This table holds the volume per atom and density that I calculated for 16 crystals that contain magnesium. The calculations were done with PBE in VASP.

| crystal | structure | volume per atom (Å³) | density (g/cm³) |
|---|---|---|---|
| MgIn4CdTe8 | F-43m | 34.257 | 5.598 |
| PrMg | CsCl type | 29.602 | 4.634 |
| Mg4Zn4TeSe7 | Pm | 26.044 | 4.141 |
| Mg3Zn5Se7S | Pm | 24.345 | 4.198 |
| YMgAuPb | F-43m | 23.682 | 9.069 |
| Mg4As2BrCl | P2/m | 22.702 | 3.314 |
| MgCu2SnSe4 | C2/m | 21.070 | 5.773 |
| MgCdAg2 | Heusler | 18.941 | 7.725 |
| MgCdSn2O4 | P3m1 | 18.043 | 5.040 |
| LiMg2Ag3 | P-3m1 | 17.805 | 5.894 |
| MgZn3O4 | I-42m | 12.329 | 4.789 |
| MgCo4O5 | R3m | 11.614 | 4.862 |
| Mg4ZrSiO8 | C2/m | 11.030 | 3.705 |
| Mg4HgO5 | R-3m | 10.620 | 5.907 |
| MgZnO2 | R-3m | 9.894 | 5.106 |
| MgHfAl2O6 | R32 | 9.613 | 6.093 |

Comparing the volume per atom with the density, I find no consistent pattern. For every crystal the density follows from two numbers: the mean atomic mass in u and the volume per atom in Å³. Their quotient, multiplied by 1.6605, is the density in g/cm³.